The following table contains the density, volume per atom and transverse speed of sound of 8 crystals of two elements. All values are calculated, using PBEsol in the unnamed code.

```
crystal              density (g/cm³)  volume per atom (Å³)  transverse speed of sound (km/s)
VAu2 (Immm)                    15.48                  15.9                               1.8
SrPd5 (P6/mmm)                  9.49                  18.1                               2.5
NbW (Cmmm)                     13.99                  16.4                               2.5
Pd4W (I4/m)                    13.93                  14.5                               2.6
CuIr3 (P-6m2)                  19.57                  13.6                               2.6
AlW7 (Cmmm)                    17.52                  15.6                               2.8
Co2P (antifluorite)             7.47                  11.0                               4.0
MgB2 (P6/mmm)                   2.68                   9.5                               6.7
```

In most cases, a crystal with a larger volume per atom has a lower transverse speed of sound. Comparing SrPd5 with VAu2 gives a counterexample. The volume per atom is larger for SrPd5 (18.1 Å³ against 15.9 Å³), while the transverse speed of sound is higher (2.5 km/s against 1.8 km/s). The highest transverse speed of sound in the table belongs to MgB2, at 6.7 km/s. The lowest belongs to VAu2, at 1.8 km/s.